Maximum atomic spin moment and gap between filled and empty levels of point defects in crystals that contain carbon

The following table contains maximum atomic spin moment and gap between filled and empty levels for 8 point defects in crystals that contain carbon. The values were calculated with the unnamed code at the r2SCAN+D3(BJ) level.

| crystal | crystal structure | defect | max. spin moment of an atom (μB) | gap between filled and empty levels (eV) |
|---|---|---|---|---|
| CuCSN | R3m | 6.25% Cd | 0.160 | 0.468 |
| CaZnC2O6 | R-3 | B-doped, cell of 40 atoms | 0.164 | 0.159 |
| AgCNO | Cmcm | C-on-N antisite, cell of 32 atoms | 0.190 | 0.518 |
| ZnCdC2O6 | R-3 | C vacancy, cell of 39 atoms | 1.122 | 0.000 |
| AgBC4N4 | P-43m | Se-doped, cell of 40 atoms | 0.408 | 0.000 |
| Si3SnC4 | P-43m | Sn vacancy, cell of 63 atoms | 0.289 | 0.000 |
| CsAgC2 | P4_2/mmc | As-doped, cell of 32 atoms | 0.318 | 0.318 |
| SiC | zinc blende | Li-doped, cell of 54 atoms | 0.370 | 0.064 |

Where the maximum atomic spin moment is larger, the gap between filled and empty levels is, as a rule, smaller. This tendency is not followed by Li-doped SiC and the Sn vacancy in Si3SnC4. Although Li-doped SiC has the larger maximum atomic spin moment (0.370 μB against 0.289 μB), its gap between filled and empty levels is larger (0.064 eV against 0.000 eV). The largest maximum atomic spin moment in the table is found for the C vacancy in ZnCdC2O6 (1.122 μB), the smallest for CuCSN with 6.25% Cd (0.160 μB).